# Table of films that contain strontium: band gap and ionisation energy

The table lists the band gap and ionisation energy of 14 films that contain strontium. All values were calculated with PBEsol in CP2K. For the structures, an earlier relaxation with r2SCAN was used.

| crystal | crystal structure | film | band gap (eV) | ionisation energy (eV) |
|---|---|---|---|---|
| Sr2PdO3(001) | Immm | 12.7 Å | 0.2 | 2.8 |
| SrCaSb(100) | I4/mmm | 4.8 Å | 0.3 | 2.4 |
| Sr3CrN3(0001) | P6_3/m | 5.2 Å | 0.5 | 2.2 |
| SrCaCu2P2(11-20) | P-3m1 | 8.0 Å | 0.7 | 3.5 |
| BaSrCa2Sb2O(100) | I4mm | 4.8 Å | 0.9 | 2.4 |
| Sr3P4(010) | Fdd2 | 12.9 Å | 0.9 | 3.3 |
| BaSrO2(11-20) | P-6m2 | 5.5 Å | 0.9 | 2.2 |
| Sr2HfSiO6(110) | Fm-3m | 5.5 Å | 1.6 | 4.8 |
| Sr2MgWO6(100) | I4/m | 8.2 Å | 1.9 | 5.5 |
| Sr2ZrTiO6(100) | I4/m | 11.2 Å | 2.9 | 6.3 |
| Sr2TaGaO6(100) | I4/m | 11.1 Å | 3.3 | 5.9 |
| SrZrO3(001) | Pnma | 5.8 Å | 3.4 | 5.3 |
| RbSrCO3F(11-20) | P-6m2 | 7.9 Å | 3.5 | 5.2 |
| SrF2(111) | fluorite | 16.6 Å | 6.5 | 7.8 |

At the top of the range in band gap stands SrF2(111), with 6.5 eV. At the bottom stands Sr2PdO3(001), with 0.2 eV. Crystals with a higher ionisation energy mostly have a larger band gap as well. This is a tendency, not a strict rule. Sr2PdO3(001) is an exception. Its ionisation energy is higher than that of BaSrO2(11-20) (2.8 eV against 2.2 eV). Yet its band gap, 0.2 eV, is smaller than that of BaSrO2(11-20), 0.9 eV. If only the 3 crystals that contain calcium are taken, the mean band gap is 0.6 eV. For the others, the mean is 2.3 eV.